# Distance to the site's neighbours, maximum atomic spin moment and change in volume per atom for a set of point defects in crystals that contain sulfur

Below are the distance to the site's neighbours, maximum atomic spin moment and change in volume per atom of 7 point defects in crystals that contain sulfur. The values are results of PBE+D3(BJ) calculations carried out with VASP 6.6.1.

\begin{tabular}{lrrrrr}
\hline
crystal & crystal structure & defect & mean distance to neighbours (Å) & max. spin moment of an atom (μB) & change in volume (\%) \\
\hline
Sn4SeS7 & Pm & N-doped, cell of 24 atoms & 2.22 & 0.5 & -1.51 \\
WMoS4 & P-6m2 & Fe-doped, cell of 24 atoms & 2.32 & 1.8 & -0.52 \\
VMo3Te2S6 & P3m1 & P-doped, cell of 36 atoms & 2.43 & 0.8 & -0.44 \\
MoS2 & P6\_3/mmc & Bi-doped, +1\% biaxial strain in the (0001) plane, cell of 24 atoms & 2.61 & 0.2 & -0.12 \\
Al2SeS & P3m1 & As-doped, cell of 48 atoms & 2.42 & 0.2 & 0.38 \\
VSbS4 & P-6m2 & Hf-doped, cell of 24 atoms & 2.54 & 1.0 & 2.95 \\
VWSe2S2 & P3m1 & Bi-doped, cell of 24 atoms & 2.70 & 0.7 & 5.28 \\
\hline
\end{tabular}

The change in volume per atom and the distance to the site's neighbours tend to increase together: crystals with a larger change in volume per atom mostly have a larger distance to the site's neighbours. The trend is broken by As-doped Al2SeS and P-doped VMo3Te2S6. With 0.38 %, As-doped Al2SeS has a larger change in volume per atom than P-doped VMo3Te2S6 with -0.44 %, but the distance to the site's neighbours of As-doped Al2SeS (2.42 Å) is smaller than that of P-doped VMo3Te2S6 (2.43 Å). Bi-doped VWSe2S2 has the largest change in volume per atom (5.28 %) and N-doped Sn4SeS7 the smallest (-1.51 %). The mean change in volume per atom is 2.60 % for the 3 crystals that contain vanadium and -0.44 % for all other crystals in the table.